# Maximum atomic spin moment and density of states near the Fermi level of point defects in crystals that contain oxygen

The maximum atomic spin moment and density of states near the Fermi level shown here for 6 point defects in crystals that contain oxygen are calculated values. VASP was used, with PBEsol as the method.

| crystal | crystal structure | defect | max. spin moment of an atom (μB) | DOS within 0.4 eV of the Fermi level (states/eV per atom) |
|---|---|---|---|---|
| CaRhO3 | Cmcm | 16.7% N | 0.000 | 0.4 |
| IrO2 | Pa-3 | Fe-doped, cell of 24 atoms | 1.331 | 0.6 |
| VO2 | P4_2/mnm | 25% W | 1.417 | 0.5 |
| CaRuPb2O6 | R-3 | Sn-doped, cell of 30 atoms | 1.439 | 0.4 |
| TaVO4 | Cmmm | O vacancy (next to 2 Ta and 1 V), cell of 23 atoms | 1.670 | 0.6 |
| SrLaFe2O6 | R32 | La-on-Fe antisite, cell of 40 atoms | 2.922 | 0.4 |

The maximum atomic spin moment cannot be told from the density of states near the Fermi level here, since no clear relation between the two is found.